Crystals that contain barium: elastic constant C44 and Debye temperature

With MACE-MPA-0 in MACE, the elastic constant C44 and Debye temperature were calculated for 17 crystals that contain barium. The table collects the results.

\begin{tabular}{lrrr}
\hline
crystal & structure & C44 (GPa) & elastic Debye temperature (K) \\
\hline
BaCaTi2O6 & Fm-3m & 112.9 & 662.7 \\
Ba3HfTi2O9 & P-3m1 & 94.7 & 530.0 \\
BaSrHfTiO6 & F-43m & 96.0 & 529.1 \\
BaSrHfGeO6 & F-43m & 106.8 & 516.9 \\
Ba2AlSbO6 & P4/mmm & 110.1 & 514.9 \\
BaCaNb2O6 & Fm-3m & 47.4 & 489.9 \\
BaSrNb2O6 & Fm-3m & 54.8 & 479.5 \\
Ba2TiTaO6 & Fm-3m & 91.2 & 478.6 \\
Ba2ZrRuO6 & P4/mmm & 74.9 & 472.8 \\
Ba2HfRuO6 & P4/mmm & 82.2 & 451.5 \\
Ba2TiPbO6 & P4mm & 61.2 & 396.0 \\
Ba3Ru2O7 & I4/mmm & 47.3 & 357.1 \\
KBa2BrO6 & Fm-3m & 25.5 & 349.8 \\
KBa3Ru2O9 & P6\_3/mmc & 26.5 & 311.1 \\
BaY2FeO6 & R-3 & 12.3 & 298.3 \\
Ba3GaO5 & I4/mcm & 17.4 & 241.4 \\
BaSrCd4As4 & P-3m1 & 22.7 & 226.3 \\
\hline
\end{tabular}

Crystals with a higher Debye temperature mostly have a higher elastic constant C44 as well, though the rule does not hold for every pair. One exception is BaCaNb2O6: its Debye temperature is higher than that of Ba2HfRuO6 (489.9 K against 451.5 K), yet its elastic constant C44 is lower, at 47.4 GPa against 82.2 GPa. The 5 crystals that contain titanium have a mean Debye temperature of 519.3 K. For the others, the mean is 392.5 K.